Below are calculated values for 10 point defects in crystals that contain nitrogen. The table gives the outward shift of the neighbours and maximum shift of a host atom, computed with PBE in SIESTA 5.4.2.

| crystal | crystal structure | defect | mean outward shift of neighbours (Å) | max. shift of a host atom (Å) |
|---|---|---|---|---|
| Sc5InN6 | Cmmm | N vacancy (site 4 of 4), cell of 23 atoms | 0.017 | 0.21 |
| Na5C3N6 | Im-3m | N vacancy, cell of 27 atoms | −0.290 | 0.34 |
| Si3N4 | Fd-3m | Si vacancy (4-fold site), cell of 27 atoms | 0.288 | 0.30 |
| Al2Ga3P3N2 | R3m | N vacancy (1-fold site), cell of 29 atoms | −0.305 | 0.48 |
| Li16Nb2N8O | R-3 | Li vacancy (next to 6 Li, 3 N and 1 O), cell of 26 atoms | −0.080 | 0.28 |
| Hf3Ti2NbN6 | Amm2 | Hf vacancy (site 3 of 3), cell of 23 atoms | 0.069 | 0.12 |
| Sr6GaN5 | P6_3/mcm | Sr vacancy, cell of 23 atoms | 0.190 | 0.39 |
| MgGeN2 | R3m | N vacancy (next to 3 Ge and 1 Mg), cell of 27 atoms | −0.007 | 0.05 |
| InN | rock salt | N vacancy, cell of 31 atoms | 0.018 | 0.02 |
| Y2ScInN4 | I-4m2 | Y-on-Sc antisite, cell of 32 atoms | 0.065 | 0.09 |

The outward shift of the neighbours does not follow the maximum shift of a host atom in any clear way here. Of the crystals in the table, 3 contain indium. They average 0.11 Å in maximum shift of a host atom. The remaining crystals average 0.28 Å. The maximum shift of a host atom ranges from 0.02 Å for the N vacancy in InN to 0.48 Å for the N vacancy in Al2Ga3P3N2.